Films with (10-10) faces compared by minimum direct gap and electron affinity

The minimum direct gap and electron affinity shown here were calculated for 7 films with (10-10) faces with GPAW at the WC level. The calculations start from structures that had already been relaxed with PBE.

```
crystal         crystal structure              film  minimum direct gap (eV)  electron affinity (eV)
SiO2(10-10)                   R32             4.6 Å                      4.0                     2.9
SiC(10-10)                 P6_3mc  10.7 Å, H-capped                      2.5                     2.5
ZnTe(10-10)              wurtzite             3.8 Å                      2.3                     3.2
ZnS(10-10)               wurtzite            13.3 Å                      2.1                     4.0
Al6As5P(10-10)               P31m            18.1 Å                      1.6                     3.8
GaP(10-10)               wurtzite            10.1 Å                      1.4                     3.9
CdSe(10-10)              wurtzite            11.4 Å                      1.1                     4.6
```

SiO2(10-10) and CdSe(10-10) mark the two ends of the range in minimum direct gap, with 4.0 eV and 1.1 eV. Crystals with larger electron affinities mostly have smaller minimum direct gaps. Compare SiO2(10-10) and SiC(10-10). With 2.9 eV, the electron affinity of SiO2(10-10) is larger than the 2.5 eV of SiC(10-10), yet its minimum direct gap, 4.0 eV, is larger than 2.5 eV.